The table below lists the densities of 7 crystals of space group I4/mmm that contain oxygen, which I calculated with PBE in VASP 6.6.1. Unlike the other columns, the mean atomic mass follows directly from the formula.

| crystal | mean atomic mass (u) | density (g/cm³) |
|---|---|---|
| Tl2CuO4 | 76.6 | 9.70 |
| Zr2Pb2O3 | 92.1 | 8.95 |
| Lu2Si2O | 84.4 | 8.25 |
| Mg2Zn3O5 | 32.5 | 5.42 |
| Zn2BeO3 | 31.3 | 3.62 |
| NaAl2O3 | 20.8 | 2.97 |
| Mg2O5 | 18.4 | 2.32 |

The density ranges from 2.32 g/cm³ for Mg2O5 to 9.70 g/cm³ for Tl2CuO4. Sorting by mean atomic mass roughly sorts by density too, since higher mean atomic masses tend to come with higher densities. One pair that does not fit is Zr2Pb2O3 (mean atomic mass 92.1 u, density 8.95 g/cm³) and Tl2CuO4 (mean atomic mass 76.6 u, density 9.70 g/cm³). The mean atomic mass of Zr2Pb2O3 is higher, and still its density is lower. Although the atoms of Zr2Pb2O3 are heavier than those of Tl2CuO4, Zr2Pb2O3 is less dense. The reason is the volume per atom: 17.1 Å³ for Zr2Pb2O3 against 13.1 Å³ for Tl2CuO4. Density is mean atomic mass divided by that volume.